Crystals of space group P4/mmm that contain rhodium with their calculated density of states near the Fermi level, formation energy and lattice parameter c

The table lists the density of states near the Fermi level, formation energy and lattice parameter c of 6 crystals of space group P4/mmm that contain rhodium. All values were calculated with RPBE in SIESTA.

| crystal | DOS within 0.2 eV of the Fermi level (states/eV per atom) | formation energy (eV/atom) | c (Å) |
|---|---|---|---|
| Al2CoRh | 0.4 | -0.8015 | 2.97 |
| TaCo2Rh | 0.9 | -0.2943 | 3.73 |
| TaAl2Rh | 0.5 | -0.4818 | 3.87 |
| TaRhRu2 | 1.0 | -0.3347 | 3.94 |
| RhW | 0.5 | -0.1485 | 3.95 |
| TaRhW2 | 1.0 | 0.0323 | 4.49 |

TaRhW2 has the largest lattice parameter c in the table, 4.49 Å. The smallest lattice parameter c belongs to Al2CoRh, at 2.97 Å. Crystals with a higher formation energy tend to have a larger lattice parameter c as well. TaCo2Rh and TaAl2Rh go against this. Although TaCo2Rh has the higher formation energy of the two (-0.2943 eV/atom and -0.4818 eV/atom), its lattice parameter c of 3.73 Å is smaller than the 3.87 Å of TaAl2Rh.